Density and volume per atom of crystals of space group P6/mmm

This page collects 9 crystals of space group P6/mmm together with their density and volume per atom, which we calculated with AM05 using SIESTA 5.4.2. The mean atomic mass is included for reference and is fixed by the formula, not by any calculation.

```
crystal,density (g/cm³),volume per atom (Å³),mean atomic mass (u)
SrAu5,14.089,21.1,179
NaAu2,12.248,18.8,139
LaAg5,9.042,20.8,113
SrAg5,8.214,21.1,104
YCu5,7.938,14.2,68
SrCu5,7.310,15.3,68
WO3,6.380,15.1,58
NaIn2,5.396,25.9,84
Na3N,1.676,20.6,21
```

Sorting the table by density shows the mean atomic mass mostly rising with it, so crystals with a higher density usually have a higher mean atomic mass. YCu5 and NaIn2 break the pattern: YCu5 has the higher density of the two (7.938 g/cm³ versus 5.396 g/cm³), and still its mean atomic mass (68 u) is lower than that of NaIn2 (84 u). The atoms of NaIn2 weigh more on average than those of YCu5, yet NaIn2 is less dense. This is because each atom occupies 25.9 Å³, against 14.2 Å³ in YCu5, and density is mean atomic mass over volume per atom. The highest density in the table belongs to SrAu5 (14.089 g/cm³), and the lowest to Na3N (1.676 g/cm³).